### Lattice parameter a, density and formation energy for crystals of space group Pm that contain phosphorus

For 13 crystals of space group Pm that contain phosphorus, the table gives the lattice parameter a, density and formation energy, as calculated with PBEsol in CP2K. Mean atomic mass: taken from the formula, not from the calculations. The calculations say nothing about whether every one of these crystals can be made. Some have only been described on paper.

```
crystal       a (Å)  density (g/cm³)  formation energy (eV/atom)  mean atomic mass (u)
Al2In2SbAsP2  7.254             4.32                     -0.2514                  67.8
Ga4SbAs2P     7.061             5.04                     -0.2344                  72.7
Al3GaSb3P     6.985             4.16                     -0.1581                  68.4
Al3GaSb2AsP   6.841             4.04                     -0.2383                  62.5
Al3GaSbAs2P   6.698             3.90                     -0.3018                  56.7
Al3GaAs3P     6.565             3.72                     -0.4088                  50.8
Ta2NbPN2      5.520            10.82                     -1.0113                  85.6
Ta2NbPC2      5.509            10.32                     -0.2727                  85.0
Ga4PN3        5.502             5.42                     -0.3446                  44.0
AlGa3PN3      5.465             4.82                     -0.4906                  38.6
Al3GaPN3      5.379             3.62                     -0.8743                  28.0
Ta2NbAs2P     5.126             9.94                     -0.2613                 105.9
Cs2AsPH4O8    5.019             3.42                     -1.6197                  31.5
```

Formation energy: maximum -0.1581 eV/atom (Al3GaSb3P), minimum -1.6197 eV/atom (Cs2AsPH4O8). Crystals with a higher formation energy mostly have a larger lattice parameter a as well. This does not hold for Ta2NbAs2P and Ta2NbPN2. The formation energy of Ta2NbAs2P, -0.2613 eV/atom, exceeds the -1.0113 eV/atom of Ta2NbPN2, but the lattice parameter a of Ta2NbAs2P is smaller: 5.126 Å against 5.520 Å. The 5 crystals that contain antimony have a mean formation energy of -0.2368 eV/atom, the others one of -0.6604 eV/atom.